### Computed formation energy and density for crystals that contain calcium

The table below lists the formation energy and density of 11 crystals that contain calcium, all calculated with SevenNet-0 in SevenNet.

```
crystal,structure,formation energy (eV/atom),density (g/cm³)
CaScGaC2,P-4m2,0.72,3.639
CaPt2,cubic Laves,-0.94,12.373
Ca4SbAsSe,P3m1,-1.23,3.111
CaSnSO2,P4/mmm,-1.56,4.436
CaZn5O6,R3,-1.69,4.877
Ca2ZnCdO4,P4/mmm,-2.05,5.115
CaZrAl2O6,Imm2,-3.10,4.569
BaCaTi2O6,P4/mmm,-3.11,4.926
BaCaTi2O6,Amm2,-3.13,4.815
BaCaZr2O6,Amm2,-3.20,5.028
Ca3ZnF8,Pm-3m,-3.45,3.546
```

There is no obvious link between density and formation energy among these crystals. The 3 crystals that contain barium have a mean formation energy of −3.15 eV/atom. The rest average −1.66 eV/atom.